Values of Debye temperature, mean nearest-neighbour distance, shear modulus and Poisson's ratio for crystals of space group Cm

We calculated the Debye temperature, mean nearest-neighbour distance, shear modulus and Poisson's ratio of 10 crystals of space group Cm with EAM, using LAMMPS, and collected the results in this table.

```
crystal,elastic Debye temperature (K),mean nearest-neighbour distance (Å),shear modulus (GPa),Poisson's ratio
Cu3AgPt,240,2.58,35.38,0.358
Ti2Al3Cu,373,2.77,32.84,0.311
Ni2PdPt2,273,2.61,56.92,0.383
TiAu4Pt4,170,2.81,29.77,0.425
FeCo2Pd3,304,2.59,47.15,0.376
NiPt3W,215,2.67,45.52,0.409
Co2Ni3Cu,419,2.49,69.95,0.312
Co5NiPd,360,2.50,55.37,0.354
FeCoPd4,305,2.62,51.53,0.373
TaAgPt3,164,2.73,27.13,0.426
```

TiAu4Pt4 comes out on top for mean nearest-neighbour distance with 2.81 Å, while Co2Ni3Cu sits at the bottom with 2.49 Å. The mean nearest-neighbour distance and the shear modulus mostly move in opposite directions, so a larger mean nearest-neighbour distance usually means a lower shear modulus. Not every pair fits. The mean nearest-neighbour distance of FeCoPd4 is larger than that of Cu3AgPt (2.62 Å against 2.58 Å), and still the shear modulus of FeCoPd4 is higher (51.53 GPa against 35.38 GPa).